## The density of states near the Fermi level and volume per atom of crystals of space group I4/mmm

What follows is a table of 18 crystals of space group I4/mmm together with their density of states near the Fermi level and volume per atom. The values are not measured but calculated, using r2SCAN as implemented in GPAW 26.7.0.

| crystal | DOS within 0.2 eV of the Fermi level (states/eV per atom) | volume per atom (Å³) |
|---|---|---|
| NaGa4 | 0.183 | 19.8 |
| YScAl2As4 | 0.204 | 21.0 |
| Pt2Si | 0.238 | 15.6 |
| TiMn2Ga5 | 0.307 | 14.6 |
| RbCo2As2 | 0.417 | 20.3 |
| Ga3SbS4 | 0.420 | 19.7 |
| ZrCo2Si2 | 0.432 | 13.4 |
| Zr2Au | 0.443 | 21.1 |
| Ba2Bi | 0.444 | 45.9 |
| TlCu2Se2 | 0.471 | 21.3 |
| BaIr2P2 | 0.487 | 20.1 |
| CaPd2Ge2 | 0.497 | 18.8 |
| BaFe2P2 | 0.499 | 17.9 |
| LaPd2Ge2 | 0.506 | 19.5 |
| LaB2 | 0.513 | 19.4 |
| SrGa2Pd2 | 0.521 | 20.2 |
| K2CoF4 | 0.567 | 15.2 |
| SrFe2As2 | 0.600 | 18.1 |

The density of states near the Fermi level and the volume per atom of these crystals do not appear to be related in any clear way. Among these crystals the density of states near the Fermi level is highest for SrFe2As2, at 0.600 states/eV per atom, and lowest for NaGa4, at 0.183 states/eV per atom. With respect to density of states near the Fermi level, Zr2Au and Ba2Bi are almost alike, at 0.443 states/eV per atom and 0.444 states/eV per atom, yet the volume per atom is 21.1 Å³ for the one and 45.9 Å³ for the other.